Below, 9 crystals that contain nickel are compared by their density of states near the Fermi level and density. Every entry is a calculated result, obtained with revPBE in VASP 6.6.1.

```
crystal         structure  DOS within 0.2 eV of the Fermi level (states/eV per atom)  density (g/cm³)
Ni2Ge            P6_3/mmc                                                      0.647            8.634
NiMoSi       half-Heusler                                                      0.856            6.819
Ni3Sb               Fm-3m                                                      0.704            9.297
Ni3Sn               Fm-3m                                                      0.747            9.169
Ni3Pt               Fm-3m                                                      1.633           12.278
Ni3IrSi2Ge2            Pm                                                      0.293            8.547
Ni2BrN               P3m1                                                      1.033            5.857
FeNi            CsCl type                                                      1.578            8.017
Ni3Pd               Fm-3m                                                      1.560            9.396
```

The density of states near the Fermi level does not follow the density in any evident way. The density ranges from 5.857 g/cm³ for Ni2BrN to 12.278 g/cm³ for Ni3Pt. Ni3Sb and Ni3Pd have nearly the same density, at 9.297 g/cm³ and 9.396 g/cm³. Their densities of states near the Fermi level, however, differ clearly: 0.704 states/eV per atom and 1.560 states/eV per atom.